Calculated maximum gap near the Fermi level and substitution energy of point defects in crystals that contain oxygen

Using VASP 6.6.1 at the PBE level, we have calculated the maximum gap near the Fermi level and substitution energy of 9 point defects in crystals that contain oxygen. The results are collected in the table below.

| crystal | crystal structure | defect | max. gap near the Fermi level (eV) | substitution energy (eV) |
|---|---|---|---|---|
| AlInCu2O4 | P-3m1 | Zn-doped, cell of 32 atoms | 0.64 | 3.9 |
| MgZn2O3 | Cmc2_1 | Al-doped, cell of 24 atoms | 1.52 | -2.4 |
| CdSO4 | Pmn2_1 | In-doped, cell of 24 atoms | 1.76 | 0.8 |
| HfGeO4 | Cmmm | In-doped, cell of 24 atoms | 2.04 | 1.5 |
| MgZnO2 | R-3m | Ga-doped, +1% biaxial strain in the (0001) plane, cell of 28 atoms | 2.11 | 1.1 |
| AlInO3 | R32 | W-doped, cell of 40 atoms | 2.25 | 1.8 |
| ZrTi3O8 | C222 | Br-doped, cell of 36 atoms | 2.38 | 4.7 |
| Si3SnO8 | Immm | Ag-doped, cell of 48 atoms | 2.47 | 9.4 |
| LuAl2BiO6 | R3 | Sc-doped, cell of 40 atoms | 3.35 | -5.5 |

Across the table, the substitution energy spans from -5.5 eV in Sc-doped LuAl2BiO6 up to 9.4 eV in Ag-doped Si3SnO8. Comparison of the maximum gap near the Fermi level with the substitution energy reveals no consistent trend across these crystals.